**Table of volume per atom, density and density of states near the Fermi level for crystals of three elements**

For 12 crystals of three elements I calculated the volume per atom, density and density of states near the Fermi level with PBEsol, running the calculations in VASP 6.6.1. The results are in the table that follows.

```
crystal    structure  volume per atom (Å³)  density (g/cm³)  DOS within 0.2 eV of the Fermi level (states/eV per atom)
Rh2WMo        P4/mmm                14.365             14.0                                                      0.479
Li2CuAs     P6_3/mmc                14.577              4.3                                                      0.084
HgSnBi2          R3m                37.658              8.1                                                      0.247
FeCoB2          Amm2                 7.641              7.4                                                      0.683
In3Ag3Sn2         Pm                22.831              8.2                                                      0.371
Cd2TeSe         C2/m                24.778              7.2                                                      0.240
Hf5Co4Ni      P4/mmm                15.024             13.1                                                      0.977
NaS3N           R-3c                18.306              2.4                                                      0.101
TiWN2         P4/mmm                 9.653             11.2                                                      0.505
Nb2AlC      P6_3/mmc                14.302              6.5                                                      0.396
TaVGe         P4/nmm                14.924             11.3                                                      0.582
Ge5Sn2Pb         R3m                27.820              6.0                                                      0.178
```

- As a tendency, the density and the density of states near the Fermi level rise together in this table.
- Rh2WMo and FeCoB2 go against this: with 14.0 g/cm³ against 7.4 g/cm³, Rh2WMo has the higher density, while its density of states near the Fermi level (0.479 states/eV per atom) is lower than that of FeCoB2 (0.683 states/eV per atom).
- The tendency is likewise broken by HgSnBi2 and Nb2AlC: the density is higher for HgSnBi2 (8.1 g/cm³) than for Nb2AlC (6.5 g/cm³), but the density of states near the Fermi level is lower for HgSnBi2 (0.247 states/eV per atom) than for Nb2AlC (0.396 states/eV per atom).
- The density of states near the Fermi level ranges from 0.084 states/eV per atom for Li2CuAs to 0.977 states/eV per atom for Hf5Co4Ni.